Here are 6 sheets that contain tellurium with their electron affinity, ionisation energy and band gap. None of these numbers were measured. They come from LDA calculations run in GPAW. The crystal structures were relaxed beforehand with a different method, r2SCAN+D3(BJ).

\begin{tabular}{lrrrr}
\hline
crystal & form & electron affinity (eV) & ionisation energy (eV) & band gap (eV) \\
\hline
Bi2TeSe2 & turned 180°, Se over Se & 5.108 & 5.931 & 0.823 \\
Sb2TeSe2 & single layer & 4.747 & 5.477 & 0.731 \\
Hf2TeSeS2 & single layer & 5.154 & 5.195 & 0.000 \\
Ga5InTe6 & 2 layers & 4.263 & 5.165 & 0.902 \\
Bi2Sb4Te9 & 2 layers & 4.460 & 4.948 & 0.487 \\
Al2GaTe3 & 2 layers & 3.394 & 4.945 & 1.551 \\
\hline
\end{tabular}

The band gap ranges from 0.000 eV for Hf2TeSeS2 up to 1.551 eV for Al2GaTe3. Sort the crystals by band gap, and the electron affinity mostly falls as you go. The tendency does not hold for Bi2TeSe2 and Bi2Sb4Te9. With 0.823 eV against 0.487 eV, Bi2TeSe2 has the larger band gap, but with 5.108 eV against 4.460 eV, its electron affinity is larger. Split the table in two. The 3 crystals that contain selenium average 0.518 eV in band gap, the rest 0.980 eV.